Calculated density and Debye temperature of crystals of space group P3m1

Below you will find 17 crystals of space group P3m1, together with their density and Debye temperature. These numbers were calculated using tblite and GFN1-xTB.

```json
[
  {"crystal": "GaAlP2", "density (g/cm³)": 3.00, "elastic Debye temperature (K)": 420},
  {"crystal": "Al5GaAs3P3", "density (g/cm³)": 3.33, "elastic Debye temperature (K)": 375},
  {"crystal": "SiC7", "density (g/cm³)": 3.42, "elastic Debye temperature (K)": 1669},
  {"crystal": "Si5SnC6", "density (g/cm³)": 3.96, "elastic Debye temperature (K)": 817},
  {"crystal": "Si2Ge3C", "density (g/cm³)": 3.98, "elastic Debye temperature (K)": 316},
  {"crystal": "AlGa3SbP3", "density (g/cm³)": 4.01, "elastic Debye temperature (K)": 304},
  {"crystal": "SiGe2", "density (g/cm³)": 4.09, "elastic Debye temperature (K)": 347},
  {"crystal": "Si5Ge5Sn2", "density (g/cm³)": 4.18, "elastic Debye temperature (K)": 289},
  {"crystal": "Al2GaAs3", "density (g/cm³)": 4.30, "elastic Debye temperature (K)": 304},
  {"crystal": "Si5Ge4Sn3", "density (g/cm³)": 4.30, "elastic Debye temperature (K)": 291},
  {"crystal": "Ga2AsP", "density (g/cm³)": 4.40, "elastic Debye temperature (K)": 321},
  {"crystal": "Si2Ge3Sn", "density (g/cm³)": 4.40, "elastic Debye temperature (K)": 301},
  {"crystal": "AlGa5As5P", "density (g/cm³)": 4.62, "elastic Debye temperature (K)": 277},
  {"crystal": "Si3Sn5", "density (g/cm³)": 4.83, "elastic Debye temperature (K)": 208},
  {"crystal": "SiGe3Sn2", "density (g/cm³)": 5.08, "elastic Debye temperature (K)": 213},
  {"crystal": "SiGeSn2", "density (g/cm³)": 5.08, "elastic Debye temperature (K)": 227},
  {"crystal": "GeSn", "density (g/cm³)": 5.57, "elastic Debye temperature (K)": 162}
]
```

There is a tendency here: the higher the Debye temperature, the lower the density. It does not hold for every pair. Compared with Si5Ge5Sn2, Ga2AsP has the higher Debye temperature (321 K against 289 K), yet its density of 4.40 g/cm³ is higher than the 4.18 g/cm³ of Si5Ge5Sn2.

The Debye temperature ranges from 162 K for GeSn up to 1669 K for SiC7. If we pick out the 3 crystals that contain carbon, their average Debye temperature is 934 K. For the others, it is 288 K.